Calculations with vdW-DF-cx in SIESTA 5.4.2 provided the Young's modulus and mean nearest-neighbour distance of 11 crystals of space group P4/mmm, which are presented in the following table.

```
crystal     Young's modulus (GPa)  mean nearest-neighbour distance (Å)
Li2SnPb                     38.09                                 3.03
Na2BrF                      42.74                                 2.77
RbSr3AsSe2                  46.33                                 3.08
Ca2SeS                      94.47                                 2.90
YPbPS                      109.61                                 2.89
VGa                        159.52                                 2.64
TiPbSO2                    177.16                                 2.23
KLaSn2O6                   212.75                                 2.21
Sc2AlInN4                  333.31                                 2.12
Sc2AlGaN4                  377.97                                 2.14
TiVN2                      463.98                                 2.08
```

Among the crystals in the table, TiVN2 has the highest Young's modulus, at 463.98 GPa, and Li2SnPb has the lowest Young's modulus, at 38.09 GPa. In the majority of cases, the crystals of higher Young's modulus are those of smaller mean nearest-neighbour distance. An exception is Ca2SeS. Its Young's modulus (94.47 GPa) is higher than that of Na2BrF (42.74 GPa), yet its mean nearest-neighbour distance, 2.90 Å, is larger than the 2.77 Å of Na2BrF. The mean Young's modulus is 391.75 GPa for the 3 entries that contain nitrogen and 110.08 GPa for all other entries.